Table of outward shift of the neighbours, defect formation energy and maximum shift of a host atom: point defects in crystals that contain antimony

Each of the 7 point defects in crystals that contain antimony below was calculated with r2SCAN in the unnamed code, and the table gives the resulting outward shift of the neighbours, defect formation energy and maximum shift of a host atom.

```
crystal,crystal structure,defect,mean outward shift of neighbours (Å),defect formation energy (eV),max. shift of a host atom (Å)
CoSbS,P2_13,"S-on-Sb antisite, cell of 24 atoms",-0.149,0.5,0.171
Al2SbAs,R3m,"As-on-Sb antisite, cell of 28 atoms",-0.144,-0.8,0.147
In5Sb2P3,R3m,"P-on-In antisite (site 5 of 5), cell of 30 atoms",-0.119,2.7,0.320
ScNiSb,half-Heusler,"Sb-on-Sc antisite, cell of 48 atoms",-0.009,3.7,0.069
PtSbAs,P2_13,"As-on-Pt antisite, cell of 48 atoms",0.107,2.9,0.125
Ga4In2Sb3P3,Pmm2,"Sb-on-In antisite, cell of 24 atoms",0.125,1.9,0.268
Al6Sb3AsP2,Pmm2,"Al-on-P antisite (site 2 of 2), cell of 24 atoms",0.139,3.9,0.166
```

The defect formation energy is highest for the Al-on-P antisite in Al6Sb3AsP2 (3.9 eV) and lowest for the As-on-Sb antisite in Al2SbAs (-0.8 eV). As a tendency, the crystals with the higher defect formation energies are also those with the larger outward shifts of the neighbours, with some exceptions. Compare the Sb-on-Sc antisite in ScNiSb and the Sb-on-In antisite in Ga4In2Sb3P3: the defect formation energy is 3.7 eV for the Sb-on-Sc antisite in ScNiSb and 1.9 eV for the Sb-on-In antisite in Ga4In2Sb3P3, while the outward shift of the neighbours is -0.009 Å and 0.125 Å. So here the higher defect formation energy goes with the smaller outward shift of the neighbours. Each defect is neutral, and its energy assumes that atoms are exchanged with the pure elements.